### Results for films with (001) faces: surface energy and mean nearest-neighbour distance

The following table lists 12 films with (001) faces together with their surface energy and mean nearest-neighbour distance, values that were obtained from CHGNet 0.3.0+D3(BJ) calculations carried out in the chgnet package.

```
crystal          crystal structure    film  surface energy (J/m²)  mean nearest-neighbour distance (Å)
NaBF4(001)                    Cmcm   6.9 Å                   0.24                                1.555
CdSe2O5(001)                  C2/c  13.1 Å                   0.30                                1.784
BaTiAg2Se4(001)               I222   8.4 Å                   0.36                                2.565
CdS2(001)                     Pa-3  15.7 Å                   0.38                                2.295
NaZnF3(001)                   Pnma   5.4 Å                   0.60                                2.055
HfTiO4(001)                   C2/m  19.4 Å                   0.68                                1.904
ScInO3(001)                   C2/m  13.1 Å                   0.79                                2.089
RhSi(001)                    P2_13   4.7 Å                   1.29                                2.440
TaAlO4(001)                   P2/c   9.8 Å                   1.45                                1.867
GeSnO4(001)                P-42_1m  12.2 Å                   1.85                                1.929
Si2GeN4(001)                P2_1/m  13.6 Å                   1.98                                1.747
SiGeO4(001)                P-42_1m  16.7 Å                   2.14                                1.800
```

The largest mean nearest-neighbour distance in the table is found for BaTiAg2Se4(001), namely 2.565 Å, and the smallest for NaBF4(001), namely 1.555 Å. For the crystals considered here, knowing the mean nearest-neighbour distance says little about the surface energy, as no consistent relation between them can be seen. Although the mean nearest-neighbour distance of HfTiO4(001) (1.904 Å) is almost identical to that of TaAlO4(001) (1.867 Å), the two differ markedly in surface energy, with 0.68 J/m² against 1.45 J/m².